**Calculated Poisson's ratio, bulk modulus and mean nearest-neighbour distance of crystals that contain oxygen**

This page collects calculated Poisson's ratio, bulk modulus and mean nearest-neighbour distance for 16 crystals that contain oxygen. The calculations used SevenNet-0 as implemented in SevenNet.

| crystal | structure | Poisson's ratio | bulk modulus (GPa) | mean nearest-neighbour distance (Å) |
|---|---|---|---|---|
| Mg2Zn3CdO6 | P31m | 0.356 | 119 | 2.01 |
| Sr2ZrRuO6 | C2/m | 0.351 | 154 | 2.13 |
| ZrGeO4 | P4/nbm | 0.358 | 223 | 1.88 |
| CaMoSnO6 | P312 | 0.329 | 89 | 2.02 |
| Zn3HgO4 | P3m1 | 0.397 | 114 | 2.03 |
| BaSrTiRuO6 | P4/mmm | 0.294 | 152 | 2.15 |
| SrHfO3 | cubic perovskite | 0.259 | 168 | 2.24 |
| NaCaO2 | P4/mmm | 0.297 | 72 | 2.39 |
| Ti2RuBiO6 | R3 | 0.385 | 127 | 2.03 |
| Ti3SnPb2O9 | P-3m1 | 0.292 | 171 | 2.14 |
| Sc2Sn2O7 | C2/m | 0.351 | 111 | 1.99 |
| Mg2HfGeO6 | R3 | 0.287 | 147 | 1.98 |
| Zr2HfSi3O12 | P2 | 0.281 | 48 | 1.73 |
| Zn2Al2O5 | P6_3/mmc | 0.354 | 167 | 1.94 |
| ZrGe2SnO8 | Cmmm | 0.283 | 195 | 1.95 |
| Ce2YO3 | P-3m1 | 0.338 | 167 | 2.45 |

In this set, the mean nearest-neighbour distance does not follow the Poisson's ratio in any clear way. Across the table the Poisson's ratio ranges from 0.259 for SrHfO3 to 0.397 for Zn3HgO4. Crystals that contain hafnium (3 of them) average 0.276 in Poisson's ratio, compared with 0.337 for the remaining entries.